**Films with (100) faces: electron affinity, mean nearest-neighbour distance and band gap**

For 8 films with (100) faces, the table gives electron affinity, mean nearest-neighbour distance and band gap as calculated with PBE+D3 in SIESTA 5.4.2.

```
crystal,crystal structure,film,electron affinity (eV),mean nearest-neighbour distance (Å),band gap (eV)
AgP2(100),P2_1/c,11.3 Å,2.7,2.2955,1.045
NaZnP(100),P4/nmm,6.0 Å,3.1,2.5692,0.471
MgPbO2(100),P4/nmm,8.0 Å,4.0,2.0959,0.307
LaSbO4(100),Pbcn,8.1 Å,4.3,2.0684,2.126
CdSO4(100),Pmn2_1,9.9 Å,4.8,1.6372,2.545
ZnSnO3(100),C2/m,19.0 Å,5.6,1.9865,0.407
SiGeO4(100),Cmmm,12.3 Å,5.7,1.7925,2.198
SnO2(100),–,"11 Å, O at the surface",6.6,2.0802,0.824
```

A tendency is clear: where the mean nearest-neighbour distance is larger, the electron affinity is mostly smaller. Against the trend, the electron affinity of SnO2(100) (6.6 eV) is larger than that of CdSO4(100) (4.8 eV), even though the mean nearest-neighbour distance of SnO2(100) is larger, 2.0802 Å against 1.6372 Å. Looking at the mean nearest-neighbour distance alone, the range runs from 1.6372 Å for CdSO4(100) to 2.5692 Å for NaZnP(100).